# Computed density, minimum direct gap and mean nearest-neighbour distance for a set of crystals that contain germanium

For 8 crystals that contain germanium, the table reports density, minimum direct gap and mean nearest-neighbour distance as obtained from calculations with vdW-DF3-opt2. These calculations were carried out in Quantum ESPRESSO. Mean atomic masses are fixed by the composition. They do not depend on the calculations.

| crystal | density (g/cm³) | mean atomic mass (u) | minimum direct gap (eV) | mean nearest-neighbour distance (Å) |
|---|---|---|---|---|
| GeBi2Se4 (R3m) | 6.883 | 115.2 | 0.41 | 2.83 |
| Ge3Te2Se (P3m1) | 5.927 | 92.0 | 0.64 | 2.79 |
| AlGeTe3 (P-31m) | 5.377 | 96.5 | 0.95 | 2.61 |
| Ge2As2O (Cmc2_1) | 4.910 | 62.2 | 0.71 | 2.09 |
| Ge2N2O (Cmc2_1) | 4.546 | 37.9 | 2.77 | 1.80 |
| BeAg2GeS4 (I-42m) | 4.523 | 53.2 | 0.58 | 2.25 |
| Si5GeN8 (I-4) | 3.859 | 23.2 | 3.63 | 1.76 |
| TiGeN2O (Cc) | 3.540 | 32.9 | 2.75 | 1.81 |

Crystals with a larger mean nearest-neighbour distance tend to have a smaller minimum direct gap. One exception concerns Ge3Te2Se and BeAg2GeS4. Of the two, Ge3Te2Se has the larger mean nearest-neighbour distance, at 2.79 Å compared with 2.25 Å. Its minimum direct gap of 0.64 eV is nevertheless larger than the 0.58 eV found for BeAg2GeS4. A mean minimum direct gap of 3.05 eV is found for the 3 crystals that contain nitrogen. The other crystals give a mean of 0.66 eV. Across the table, the minimum direct gap is largest for Si5GeN8 and smallest for GeBi2Se4. The two values are 3.63 eV and 0.41 eV.